All entries are calculated values: the maximum shift of a host atom and density of states near the Fermi level of 6 point defects in crystals that contain potassium, computed with r2SCAN using the unnamed code.

```
crystal,crystal structure,defect,max. shift of a host atom (Å),DOS within 0.4 eV of the Fermi level (states/eV per atom)
K2AuBr4,P4/mmm,"Au-on-Br antisite, cell of 28 atoms",0.887,0.172
KHg2,Imma,"Hg interstitial, cell of 25 atoms",0.465,0.440
RbKBa6,P-6m2,"Ba vacancy (site 2 of 2), cell of 23 atoms",0.238,1.581
KNi2Se2,I4/mmm,"K vacancy, cell of 24 atoms",0.128,1.078
KIn9Co2,P6/mmm,"Co vacancy, cell of 23 atoms",0.116,0.337
K2RhF6,P-3m1,"K vacancy, cell of 26 atoms",0.113,0.378
```

Among these crystals, the Au-on-Br antisite in K2AuBr4 has the largest maximum shift of a host atom (0.887 Å) and the K vacancy in K2RhF6 the smallest maximum shift of a host atom (0.113 Å). Neither a rising nor a falling trend of the maximum shift of a host atom with the density of states near the Fermi level can be identified in these data.